Calculations with PBE0@PBE in GPAW gave the minimum direct gaps listed here for 7 crystals that contain selenium. The geometries used here came from an earlier relaxation with r2SCAN. The mean atomic mass was not a calculated result but followed from the formula.

```
crystal               mean atomic mass (u)  minimum direct gap (eV)
B2Se3 (P3_121)                        51.7                      3.3
MgZn3Se3S (Pm)                        61.2                      3.4
MgCdSeS (P3m1)                        61.9                      3.0
SrMgSe2 (P4/mmm)                      67.5                      2.4
GaAgSeS (I2_12_12_1)                  72.2                      2.5
MgSnTeSe (P3m1)                       87.4                      1.5
HgSe (P3_221)                        139.8                      2.3
```

As a tendency, crystals with a higher mean atomic mass showed a smaller minimum direct gap. A counterexample was MgZn3Se3S compared with B2Se3. Its mean atomic mass of 61.2 u exceeded the 51.7 u of B2Se3, but its minimum direct gap of 3.4 eV was larger than the 3.3 eV of B2Se3. For minimum direct gap, the extremes were MgZn3Se3S at 3.4 eV and MgSnTeSe at 1.5 eV.